The following table summarizes calculated maximum atomic spin moment and surface energy for 6 films that contain ruthenium. The calculations employed PBE as implemented in CP2K 2026.2.

| crystal | crystal structure | film | max. spin moment of an atom (μB) | surface energy (J/m²) |
|---|---|---|---|---|
| PtRuO4(100) | Cmmm | 6.4 Å | 0.635 | 1.1 |
| CoRuSi2(100) | P2_1 | 13.8 Å | 0.737 | 2.4 |
| TiRuO4(010) | Cmmm | 6.7 Å | 1.267 | 0.5 |
| MnRuP2(010) | Pmc2_1 | 6.1 Å | 1.702 | 2.3 |
| Ag2Ru(111) | antifluorite | 3.6 Å | 2.077 | 0.8 |
| Fe2NiRu(110) | P4/mmm | 4.2 Å | 3.161 | 2.0 |

The present results reveal no clear association between maximum atomic spin moment and surface energy. The maximum atomic spin moment ranges from 0.635 μB for PtRuO4(100) to 3.161 μB for Fe2NiRu(110).